Crystals that contain tellurium: elastic constant C13 and maximum zone-centre phonon frequency without LO shift

Here are elastic constant C13 and maximum zone-centre phonon frequency without LO shift for 10 crystals that contain tellurium. None of these are measured. They were calculated with PBEsol in GPAW 26.7.0.

| crystal | C13 (GPa) | max. phonon at Γ, no LO shift (cm⁻¹) |
|---|---|---|
| GaTlTe2 (I4/mcm) | 17.3 | 223.45 |
| Zn2TeS (P-4m2) | 49.7 | 266.28 |
| HgTe (P3_221) | 26.5 | 164.07 |
| HgTe (P3_121) | 26.5 | 164.19 |
| MgTe3 (P-42_1m) | 11.6 | 236.63 |
| Ge3Te2Se (I4/mmm) | 1.0 | 123.03 |
| In3CuP2Te2 (P-4m2) | 47.4 | 305.95 |
| HfWTe8 (P422) | 13.2 | 180.23 |
| AlCd2AuTe4 (I-42m) | 42.0 | 294.64 |
| Zn2TeS (P3m1) | 35.5 | 298.87 |

Zn2TeS (P-4m2) has the highest elastic constant C13, at 49.7 GPa. Ge3Te2Se has the lowest, at 1.0 GPa. Crystals with a higher elastic constant C13 mostly have a higher maximum zone-centre phonon frequency without LO shift as well. HgTe (P3_221) and MgTe3 are one exception. The elastic constant C13 of HgTe (P3_221) is higher (26.5 GPa against 11.6 GPa). But its maximum zone-centre phonon frequency without LO shift is lower (164.07 cm⁻¹ against 236.63 cm⁻¹).